The elastic constant C13, shear modulus and elastic constant C33 given here for 13 crystals that contain tungsten are results of PBEsol calculations carried out with the unnamed plane-wave code. The calculations do not indicate whether each crystal can be made, and some of those listed exist only on paper.

<table>
<tr><th>crystal</th><th>structure</th><th>C13 (GPa)</th><th>shear modulus (GPa)</th><th>C33 (GPa)</th></tr>
<tr><td>CaWS4</td><td>I4_1/a</td><td>32.2</td><td>13.2</td><td>49</td></tr>
<tr><td>ZrTi2WSi4</td><td>I-4m2</td><td>40.8</td><td>35.8</td><td>338</td></tr>
<tr><td>ZrTi2WGe4</td><td>I-4m2</td><td>39.9</td><td>37.8</td><td>328</td></tr>
<tr><td>TaWGe</td><td>P3m1</td><td>158.3</td><td>64.9</td><td>280</td></tr>
<tr><td>TiCuRuW</td><td>P4mm</td><td>180.6</td><td>95.8</td><td>286</td></tr>
<tr><td>ZrAlWC</td><td>P-6m2</td><td>117.1</td><td>108.6</td><td>286</td></tr>
<tr><td>AlWMoC</td><td>P3m1</td><td>138.3</td><td>119.8</td><td>424</td></tr>
<tr><td>Al2WMo5</td><td>P-4m2</td><td>127.7</td><td>134.3</td><td>477</td></tr>
<tr><td>V3Al2WC2</td><td>P3m1</td><td>127.5</td><td>139.3</td><td>337</td></tr>
<tr><td>RuW</td><td>P4/mmm</td><td>256.7</td><td>145.7</td><td>474</td></tr>
<tr><td>NbWC</td><td>P3m1</td><td>180.3</td><td>159.4</td><td>510</td></tr>
<tr><td>HfW2C3</td><td>P-3m1</td><td>251.0</td><td>189.6</td><td>534</td></tr>
<tr><td>Ta2W2CN3</td><td>P3m1</td><td>211.3</td><td>231.0</td><td>814</td></tr>
</table>

A shear modulus of 231.0 GPa is calculated for Ta2W2CN3, the highest value in the table. The lowest, 13.2 GPa, belongs to CaWS4. A tendency is seen for the shear modulus to be higher in crystals whose elastic constant C33 is higher.

This does not hold for ZrTi2WSi4 and ZrAlWC. The elastic constant C33 of ZrTi2WSi4 is higher, 338 GPa against 286 GPa, while its shear modulus is lower, 35.8 GPa against 108.6 GPa. Despite almost equal values of elastic constant C33, 338 GPa for ZrTi2WSi4 and 337 GPa for V3Al2WC2, the shear modulus is 35.8 GPa for the one and 139.3 GPa for the other. For the 6 crystals that contain carbon, the shear modulus averages 157.9 GPa. The remaining crystals average 75.4 GPa.